### Results for point defects in crystals that contain boron: maximum atomic spin moment and gap between filled and empty levels

Scope: 6 point defects in crystals that contain boron. Quantities: maximum atomic spin moment and gap between filled and empty levels. All were calculated with LDA in Quantum ESPRESSO. The crystal structures were relaxed beforehand with r2SCAN.

<table>
<tr><th>crystal</th><th>crystal structure</th><th>defect</th><th>max. spin moment of an atom (μB)</th><th>gap between filled and empty levels (eV)</th></tr>
<tr><td>Al2GaB3N6</td><td>P31m</td><td>B vacancy, cell of 35 atoms</td><td>0.24</td><td>0.00</td></tr>
<tr><td>AlBN2</td><td>R3m</td><td>N vacancy (next to 1 B), cell of 27 atoms</td><td>0.13</td><td>0.13</td></tr>
<tr><td>BN</td><td>–</td><td>S-doped, sheet, cell of 32 atoms</td><td>0.05</td><td>0.20</td></tr>
<tr><td>InBO3</td><td>R-3c</td><td>16.7% N</td><td>0.42</td><td>0.40</td></tr>
<tr><td>B6PN5</td><td>R3</td><td>O-doped, cell of 48 atoms</td><td>0.19</td><td>0.70</td></tr>
<tr><td>LiBO2</td><td>P2_1/c</td><td>Cl-doped, cell of 32 atoms</td><td>0.11</td><td>0.71</td></tr>
</table>

The maximum atomic spin moment of InBO3 with 16.7% N is the largest in the set (0.42 μB). The maximum atomic spin moment of S-doped BN is the smallest (0.05 μB). There is no clear trend between the gap between filled and empty levels and the maximum atomic spin moment here.